For 12 crystals of space group P4/mmm, the density of states near the Fermi level and Fermi velocity given below were calculated at the rSCAN level using Quantum ESPRESSO. The geometries were not optimised in these runs but taken from relaxations performed with r2SCAN. The mean atomic mass is not a calculated result but follows directly from the chemical formula.

| crystal | DOS within 0.2 eV of the Fermi level (states/eV per atom) | mean Fermi velocity (×10⁵ m/s) | mean atomic mass (u) |
|---|---|---|---|
| MgAl | 0.377 | 12.14 | 26 |
| HgPd | 0.262 | 10.21 | 154 |
| ZrNbCN | 0.361 | 7.86 | 53 |
| TiNbCN | 0.367 | 7.49 | 42 |
| ScTiN2 | 0.279 | 6.75 | 30 |
| TaAl | 0.395 | 5.91 | 104 |
| HfAl | 0.674 | 5.41 | 103 |
| ZrAl | 0.685 | 5.26 | 59 |
| PtRu | 1.322 | 4.92 | 148 |
| TiAl | 0.813 | 4.05 | 37 |
| TiRh | 1.114 | 3.77 | 75 |
| TaCo2Ru | 0.948 | 3.41 | 100 |

- Density of states near the Fermi level and Fermi velocity broadly run against each other in this set, with a higher density of states near the Fermi level usually matched by a lower Fermi velocity.
- MgAl and ScTiN2 run against this tendency. The density of states near the Fermi level of MgAl is higher (0.377 states/eV per atom against 0.279 states/eV per atom), yet its Fermi velocity is higher (12.14 ×10⁵ m/s against 6.75 ×10⁵ m/s).
- Along TiAl 0.813 states/eV per atom, ZrAl 0.685 states/eV per atom, HfAl 0.674 states/eV per atom, the density of states near the Fermi level declines consistently as the varying element descends its group.